The table lists the minimum direct gap and mean nearest-neighbour distance of 8 sheets that contain bromine, which we calculate with r2SCAN+D3(BJ) in the unnamed code.

| crystal | form | minimum direct gap (eV) | mean nearest-neighbour distance (Å) |
|---|---|---|---|
| Ti4BrN4Cl3 | single layer | 0.898 | 2.1564 |
| NbBr2O | 2 layers | 1.302 | 2.2225 |
| Nb2SeS3Br4 | single layer | 1.706 | 2.4267 |
| AuBr | 3 layers | 1.980 | 2.4754 |
| TiPBr | 3 layers | 0.467 | 2.4920 |
| IrBr3 | 2 layers | 1.970 | 2.4925 |
| BiBrO | 2 layers | 3.047 | 2.6069 |
| CdBr2 | turned 180°, Br over a deeper Br | 3.750 | 2.7850 |

Crystals with a larger minimum direct gap mostly have a larger mean nearest-neighbour distance as well. A case that does not fit is the comparison of NbBr2O (minimum direct gap 1.302 eV, mean nearest-neighbour distance 2.2225 Å) with TiPBr (minimum direct gap 0.467 eV, mean nearest-neighbour distance 2.4920 Å), where the larger minimum direct gap is accompanied by a smaller mean nearest-neighbour distance.